**Ionisation energy, electron affinity and minimum direct gap across films with (010) faces that contain oxygen**

Here we have 6 films with (010) faces that contain oxygen, and the table gives their ionisation energy, electron affinity and minimum direct gap as we calculate them with BLYP in SIESTA 5.4.2. Before these calculations, we relax the crystal structures with a different method, r2SCAN.

| crystal | crystal structure | film | ionisation energy (eV) | electron affinity (eV) | minimum direct gap (eV) |
|---|---|---|---|---|---|
| TaInO4(010) | P2/c | 11.6 Å | 6.702 | 3.58 | 3.20 |
| In2O3(010) | Pbcn | 5.5 Å | 5.954 | 5.29 | 0.66 |
| Ta2O5(010) | Cmmm | 19.5 Å | 5.127 | 4.23 | 1.89 |
| TiO2(010) | Pbca | 9.2 Å | 7.589 | 5.02 | 2.57 |
| Au2O3(010) | Fdd2 | 12.8 Å | 6.355 | 6.08 | 0.32 |
| NaNO2(010) | Imm2 | 5.4 Å | 6.005 | 3.44 | 2.57 |

The minimum direct gap runs from 0.32 eV for Au2O3(010) up to 3.20 eV for TaInO4(010). The table shows a clear tendency. Crystals whose electron affinity is larger mostly have a minimum direct gap that is smaller. TaInO4(010) breaks this: its electron affinity is 3.58 eV against 3.44 eV for NaNO2(010), so it has the larger electron affinity, yet its minimum direct gap of 3.20 eV is larger than the 2.57 eV of NaNO2(010).